Below are 9 single layers with their maximum atomic spin moment and mean nearest-neighbour distance, each calculated with PBE using SIESTA 5.4.2.

```
crystal	max. spin moment of an atom (μB)	mean nearest-neighbour distance (Å)
CoPS3	0.15	2.185
ZnCuPCl	0.23	2.335
PtMoTe4	0.73	2.725
NiPS3	1.26	2.154
NiSnCl2O2	1.55	2.218
Co2ICl3	2.48	2.490
Nb2CrS6	3.23	2.406
MnPS3	4.42	2.178
MnCl2	4.65	2.557
```

At 4.65 μB, the maximum atomic spin moment of MnCl2 is the largest in the table. The smallest maximum atomic spin moment belongs to CoPS3, with 0.15 μB. In these crystals, the maximum atomic spin moment does not follow the mean nearest-neighbour distance in any clear way. The mean nearest-neighbour distance hardly differs between CoPS3 and MnPS3, at 2.185 Å and 2.178 Å, while the maximum atomic spin moment differs clearly, at 0.15 μB and 4.42 μB.